Using PBE in GPAW 26.7.0, we calculate the distance to the site's neighbours, substitution energy and change in volume per atom for each of 14 point defects in crystals that contain germanium. The table shows the values.

| crystal | crystal structure | defect | mean distance to neighbours (Å) | substitution energy (eV) | change in volume (%) |
|---|---|---|---|---|---|
| Si8Ge3Sn | P3m1 | B-doped, cell of 36 atoms | 2.11 | 0.7 | −2.7 |
| Si7Ge3 | R3m | P-doped, cell of 30 atoms | 2.35 | 0.3 | −1.1 |
| Si7Ge | Pm | As-doped, cell of 32 atoms | 2.45 | 0.4 | 0.0 |
| Si6GeC | P3m1 | Al-doped, cell of 32 atoms | 2.38 | 0.5 | 0.0 |
| SiGe4C5 | Cm | Ga-doped, cell of 30 atoms | 2.07 | −0.1 | 0.0 |
| Si5Ge6Pb | P3m1 | As-doped, cell of 36 atoms | 2.49 | 0.5 | 0.2 |
| Si5Ge6Sn | P3m1 | Ga-doped, cell of 36 atoms | 2.47 | −0.2 | 0.2 |
| SiGe | Imm2 | P-doped, −1% biaxial strain in the (001) plane, cell of 32 atoms | 2.41 | 0.1 | 0.3 |
| Si2GeC | P3m1 | B-doped, cell of 36 atoms | 2.08 | −1.5 | 0.6 |
| SiGe3 | R-3m | Al-doped, cell of 32 atoms | 2.47 | 0.4 | 0.8 |
| CoGe | P2_13 | Zn-doped, cell of 32 atoms | 2.70 | 1.6 | 1.8 |
| Co4Si3Ge | R3 | Sn-doped, cell of 32 atoms | 2.66 | 1.3 | 2.0 |
| SiGe5 | R3 | In-doped, cell of 24 atoms | 2.61 | 0.5 | 2.3 |
| SiGeS4 | I-4 | Bi-doped, cell of 30 atoms | 2.61 | 2.5 | 5.5 |

Of all entries, Zn-doped CoGe shows the largest distance to the site's neighbours (2.70 Å) and Ga-doped SiGe4C5 the smallest distance to the site's neighbours (2.07 Å). In most cases, a larger change in volume per atom goes with a larger distance to the site's neighbours. B-doped Si2GeC and As-doped Si7Ge go against this tendency: B-doped Si2GeC has the larger change in volume per atom (0.6 % against 0.0 %), yet its distance to the site's neighbours is smaller, 2.08 Å against 2.45 Å. The mean distance to the site's neighbours comes to 2.18 Å for the 3 crystals that contain carbon and to 2.48 Å for the others.

Each defect is neutral, and its energy counts atoms exchanged with the pure elements.